Listed below are the surface energy and mean nearest-neighbour distance of 9 films that contain aluminium, as calculated with PET-MAD-S 1.6 in UPET 0.3.1.

```json
[
  {"crystal": "Al2InP3(100)", "crystal structure": "Imm2", "film": "5.9 Å", "surface energy (J/m²)": 0.94, "mean nearest-neighbour distance (Å)": 2.3655},
  {"crystal": "AlIn4As5(11-20)", "crystal structure": "R3m", "film": "4.2 Å", "surface energy (J/m²)": 0.51, "mean nearest-neighbour distance (Å)": 2.5365},
  {"crystal": "Al2Ga2InSb5(11-20)", "crystal structure": "R3m", "film": "6.6 Å", "surface energy (J/m²)": 0.58, "mean nearest-neighbour distance (Å)": 2.6640},
  {"crystal": "Y2AlGe2Sn(100)", "crystal structure": "C2/m", "film": "5.2 Å", "surface energy (J/m²)": 1.30, "mean nearest-neighbour distance (Å)": 2.9245},
  {"crystal": "AlGaPN(11-20)", "crystal structure": "P3m1", "film": "5.2 Å", "surface energy (J/m²)": 0.74, "mean nearest-neighbour distance (Å)": 1.9774},
  {"crystal": "AlInAs2(11-20)", "crystal structure": "R3m", "film": "4.2 Å", "surface energy (J/m²)": 0.55, "mean nearest-neighbour distance (Å)": 2.4514},
  {"crystal": "TaAl2Pt(010)", "crystal structure": "Pmc2_1", "film": "5.7 Å", "surface energy (J/m²)": 2.36, "mean nearest-neighbour distance (Å)": 2.5869},
  {"crystal": "AlGa2Sb3(11-20)", "crystal structure": "P3m1", "film": "4.4 Å", "surface energy (J/m²)": 0.51, "mean nearest-neighbour distance (Å)": 2.6154},
  {"crystal": "AlAg(11-20)", "crystal structure": "WC type", "film": "4.5 Å", "surface energy (J/m²)": 1.13, "mean nearest-neighbour distance (Å)": 2.6611}
]
```

The largest mean nearest-neighbour distance in the table belongs to Y2AlGe2Sn(100), at 2.9245 Å, and the smallest to AlGaPN(11-20), at 1.9774 Å. In this table, mean nearest-neighbour distance and surface energy show no clear relation. With mean nearest-neighbour distance values of 2.5869 Å and 2.6154 Å, TaAl2Pt(010) and AlGa2Sb3(11-20) are almost alike in this respect. Their surface energy, however, differs clearly, at 2.36 J/m² and 0.51 J/m².